### Shear modulus and elastic constant C11 for a set of crystals that contain zirconium

For 12 crystals that contain zirconium, the shear modulus and elastic constant C11 given below were obtained from PET-OMat-S calculations carried out in UPET. Whether each of these crystals can actually be made is not established by such calculations. Some are known only on paper.

| crystal | structure | shear modulus (GPa) | C11 (GPa) |
|---|---|---|---|
| ZrHfMo4N6 | P3m1 | 176.8 | 438 |
| Zr2BC | R-3m | 98.5 | 308 |
| ZrAl2 | cubic Laves | 84.3 | 231 |
| Zr3CN2 | I4/mmm | 149.7 | 428 |
| ZrTiAs2 | P-6m2 | 65.0 | 173 |
| ZrHfMo4N6 | R3 | 152.2 | 407 |
| ZrPt | CsCl type | 11.0 | 163 |
| ZrSi | rock salt | 41.5 | 265 |
| ZrTiVN3 | P3m1 | 126.6 | 383 |
| ZrBe12 | I4/mmm | 123.7 | 340 |
| ZrMnO3 | R3c | 65.0 | 261 |
| ZrWN2 | P-3m1 | 194.2 | 480 |

A higher shear modulus is, for most entries, accompanied by a higher elastic constant C11. One exception concerns ZrAl2 and ZrSi. The shear modulus is higher for ZrAl2 (84.3 GPa) than for ZrSi (41.5 GPa), whereas the elastic constant C11 is lower for ZrAl2 (231 GPa) than for ZrSi (265 GPa). The elastic constant C11 ranges from 163 GPa for ZrPt to 480 GPa for ZrWN2. The mean elastic constant C11 is 427 GPa for the 5 crystals that contain nitrogen and 249 GPa for all other crystals in the table.